This memo reports the distance to the site's neighbours, density of states near the Fermi level, substitution energy and change in volume per atom of 15 lead-doped crystals. All values were calculated with r2SCAN using the unnamed code.

| crystal | crystal structure | defect | mean distance to neighbours (Å) | DOS within 0.4 eV of the Fermi level (states/eV per atom) | substitution energy (eV) | change in volume (%) |
|---|---|---|---|---|---|---|
| Nb3In | Pm-3n | Pb-doped, cell of 32 atoms | 2.99 | 1.2 | 0.336 | 0.3 |
| Si2GeSn | P-6m2 | Pb-doped, cell of 32 atoms | 2.63 | 0.1 | 0.622 | 0.5 |
| Cu2Sb | P4/nmm | Pb-doped, cell of 24 atoms | 2.83 | 0.3 | 0.394 | 0.7 |
| Pt2Bi3Sb | R-3 | Pb-doped, cell of 24 atoms | 2.88 | 0.3 | 0.494 | 0.7 |
| InPt7 | Fm-3m | Pb-doped, cell of 32 atoms | 2.86 | 1.0 | 1.381 | 0.8 |
| CaAl2 | cubic Laves | Pb-doped, cell of 48 atoms | 2.96 | 0.4 | 0.250 | 1.2 |
| Ta2Si | I4/mcm | Pb-doped, cell of 24 atoms | 3.07 | 0.5 | 3.945 | 1.6 |
| LaIrGe | I4_1md | Pb-doped, cell of 30 atoms | 2.71 | 0.6 | 1.364 | 2.0 |
| NbSiAs | P4/nmm | Pb-doped, cell of 24 atoms | 2.93 | 0.2 | 1.918 | 2.3 |
| AlGaInBSb4 | Cm | Pb-doped, cell of 32 atoms | 2.91 | 0.1 | 1.007 | 2.3 |
| Al3Ni2 | P-3m1 | Pb-doped, cell of 30 atoms | 2.79 | 0.3 | 1.811 | 2.4 |
| Hf2Ta2NbC5 | R3m | Pb-doped, cell of 30 atoms | 2.39 | 0.3 | 7.756 | 2.8 |
| Al3Rh2Ru | P4/mmm | Pb-doped, cell of 24 atoms | 2.67 | 0.3 | 3.618 | 3.4 |
| MoP | WC type | Pb-doped, cell of 36 atoms | 2.66 | 0.4 | 6.112 | 3.5 |
| Co2NiS4 | I4_1/amd | Pb-doped, cell of 28 atoms | 2.59 | 0.6 | 2.480 | 6.1 |

The largest change in volume per atom in the table belongs to Pb-doped Co2NiS4 (6.1 %). The smallest belongs to Pb-doped Nb3In (0.3 %). The data indicate that change in volume per atom and substitution energy tend to increase together. A larger change in volume per atom is mostly accompanied by a higher substitution energy. This does not hold for Pb-doped CaAl2 and Pb-doped Si2GeSn. The change in volume per atom is 1.2 % for Pb-doped CaAl2 and 0.5 % for Pb-doped Si2GeSn, whereas the substitution energy is 0.250 eV for Pb-doped CaAl2 and 0.622 eV for Pb-doped Si2GeSn, so that the substitution energy of Pb-doped CaAl2 is lower. The results for Pb-doped Al3Ni2 and Pb-doped Ta2Si do not follow the tendency either. Pb-doped Al3Ni2 shows the larger change in volume per atom of the two (2.4 % compared with 1.6 %), whereas its substitution energy, at 1.811 eV, is lower than the value of 3.945 eV obtained for Pb-doped Ta2Si. The energies listed are for neutral defects, where atoms are exchanged with the pure elements.